**Films with (11-20) faces compared by ionisation energy, electron affinity and minimum direct gap**

Here we have 8 films with (11-20) faces. For each one, the ionisation energy, electron affinity and minimum direct gap were calculated with HSE03 in VASP. One point on the geometry. The structures come from an earlier relaxation with r2SCAN.

<table>
<tr><th>crystal</th><th>crystal structure</th><th>film</th><th>ionisation energy (eV)</th><th>electron affinity (eV)</th><th>minimum direct gap (eV)</th></tr>
<tr><td>Al3GaInP5(11-20)</td><td>R3m</td><td>3.9 Å</td><td>6.22</td><td>3.524</td><td>2.79</td></tr>
<tr><td>AlGaIn3P5(11-20)</td><td>R3m</td><td>4.0 Å</td><td>5.93</td><td>3.464</td><td>2.65</td></tr>
<tr><td>GeC5(11-20)</td><td>P3m1</td><td>8.3 Å</td><td>5.16</td><td>4.174</td><td>1.36</td></tr>
<tr><td>Cd2PCl(11-20)</td><td>P3m1</td><td>4.3 Å</td><td>5.98</td><td>3.492</td><td>2.88</td></tr>
<tr><td>MgZnO2(11-20)</td><td>R3m</td><td>8.1 Å</td><td>6.37</td><td>3.179</td><td>3.20</td></tr>
<tr><td>Cd2HgTeS2(11-20)</td><td>P3m1</td><td>4.3 Å</td><td>6.01</td><td>3.527</td><td>2.48</td></tr>
<tr><td>Ge4SnTe4Se(11-20)</td><td>R3m</td><td>8.4 Å</td><td>5.01</td><td>4.010</td><td>1.19</td></tr>
<tr><td>SnPb4Te3S2(11-20)</td><td>R-3m</td><td>4.4 Å</td><td>5.01</td><td>3.369</td><td>1.68</td></tr>
</table>

- Now split the table. 3 crystals contain tellurium. Their mean ionisation energy is 5.34 eV. The others average 5.93 eV.
- Put the ionisation energy next to the minimum direct gap. Where the ionisation energy is higher, the minimum direct gap is mostly larger as well.
- Not every pair follows this. For Al3GaInP5(11-20), the ionisation energy is 6.22 eV, above the 5.98 eV of Cd2PCl(11-20). But the minimum direct gap of Al3GaInP5(11-20) is 2.79 eV, which is smaller than the 2.88 eV of Cd2PCl(11-20).